Films that contain oxygen: band gap and ionisation energy

This table contains the band gap and ionisation energy of 7 films that contain oxygen. All values were obtained from calculations with HSE06 in the unnamed plane-wave code. Prior to these calculations, the crystal structures were relaxed with PBEsol.

```
crystal             crystal structure                    film  band gap (eV)  ionisation energy (eV)
Cu2O(111)                       Pn-3m                   9.8 Å          1.894                     5.4
MgPbO3(11-20)                     R3c                   5.4 Å          2.048                     7.8
Ba2CuP2O8(001)                      –  13 Å, O at the surface          3.671                     6.7
Cd2H2BrClO2(11-20)               P3m1                   7.4 Å          4.223                     7.9
GeO2(0001)                     P3_121                   9.5 Å          5.202                     9.5
Sc2O3(0001)                     P-3m1                  11.1 Å          5.649                     8.0
GdNbO4(001)                    I4_1/a                   5.5 Å          5.742                     8.2
```

As a general tendency, rather than a rule, the crystals with a larger band gap are also those with a higher ionisation energy. The tendency does not hold for Ba2CuP2O8(001) and MgPbO3(11-20). The band gap is 3.671 eV for Ba2CuP2O8(001) and 2.048 eV for MgPbO3(11-20), but the ionisation energy of Ba2CuP2O8(001), 6.7 eV, is lower than the 7.8 eV of MgPbO3(11-20). The highest ionisation energy in the table belongs to GeO2(0001), at 9.5 eV, while the lowest is that of Cu2O(111), at 5.4 eV.